### Table of defect formation energy, outward shift of the neighbours and maximum shift of a host atom for a set of point defects in crystals that contain gallium

For 7 point defects in crystals that contain gallium, the defect formation energy, outward shift of the neighbours and maximum shift of a host atom have been calculated with PET-OMat-S, using UPET 0.3.1. The results are collected in the table below.

| crystal | crystal structure | defect | defect formation energy (eV) | mean outward shift of neighbours (Å) | max. shift of a host atom (Å) |
|---|---|---|---|---|---|
| GaInSb2 | P-4m2 | Ga-on-Sb antisite, cell of 32 atoms | 0.95 | −0.18 | 0.238 |
| Ga3In3Sb4P2 | C222 | In-on-P antisite (site 2 of 2), cell of 24 atoms | 1.28 | 0.16 | 0.281 |
| GaIn2Sb3 | P3m1 | Sb vacancy (next to 4 In), cell of 23 atoms | 1.93 | −0.24 | 0.881 |
| Zr2Ga | I4/mcm | Ga-on-Zr antisite, cell of 24 atoms | 1.89 | 0.01 | 0.057 |
| Eu2Al3Ga | R-3m | Ga-on-Al antisite, cell of 24 atoms | −0.16 | 0.02 | 0.032 |
| LiGa3 | R-3m | Ga-on-Li antisite, −1.6% biaxial strain in the (111) plane, cell of 36 atoms | 0.49 | 0.04 | 0.081 |
| AlGaPN | P3m1 | N-on-Ga antisite, cell of 36 atoms | 4.97 | 0.32 | 0.521 |

The values of defect formation energy are bounded by those of the N-on-Ga antisite in AlGaPN and the Ga-on-Al antisite in Eu2Al3Ga, at 4.97 eV and −0.16 eV respectively. On the whole, maximum shift of a host atom and defect formation energy move in the same direction across the table, although individual crystals depart from this. One departure from the trend concerns the Ga-on-Sb antisite in GaInSb2 and the Ga-on-Zr antisite in Zr2Ga. With a maximum shift of a host atom of 0.238 Å, the Ga-on-Sb antisite in GaInSb2 lies above the Ga-on-Zr antisite in Zr2Ga at 0.057 Å, but its defect formation energy, 0.95 eV, is lower than that of the Ga-on-Zr antisite in Zr2Ga, 1.89 eV.

The defects are neutral, and their energies refer to atoms exchanged with the pure elements.